Results for crystals that contain selenium: effective electron masses

The table lists the effective electron masses of 12 crystals that contain selenium, which I calculated with GLLB-SC in GPAW. I used structures that had been relaxed beforehand with rev-vdW-DF2. Only the mean atomic mass is not a calculated quantity here, since it follows from the formula.

| crystal | structure | electron mass (mₑ) | mean atomic mass (u) |
|---|---|---|---|
| PbSe | Cmcm | 0.16 | 143 |
| Sn4Se3S | Pm | 0.19 | 93 |
| GeSnTeSe | Pmn2_1 | 0.24 | 99 |
| GeSe | Pnma | 0.25 | 76 |
| Ge4Se3S | Cm | 0.26 | 70 |
| Ge2TeSe | Pmc2_1 | 0.26 | 88 |
| GeSnSe2 | Pmc2_1 | 0.27 | 87 |
| Ge2Pb2TeSe3 | Pm | 0.31 | 116 |
| Ge4SeS3 | R3m | 0.32 | 58 |
| GeSnSeS | Pmc2_1 | 0.33 | 76 |
| W2Te3Se | Pmm2 | 0.51 | 138 |
| W3MoTe6Se2 | Pmm2 | 0.59 | 131 |

Knowing the effective electron mass of a crystal here says little about its mean atomic mass. The effective electron mass ranges from 0.16 mₑ for PbSe to 0.59 mₑ for W3MoTe6Se2. Averaged over the 5 crystals that contain tellurium, the effective electron mass is 0.38 mₑ, against 0.25 mₑ for the rest.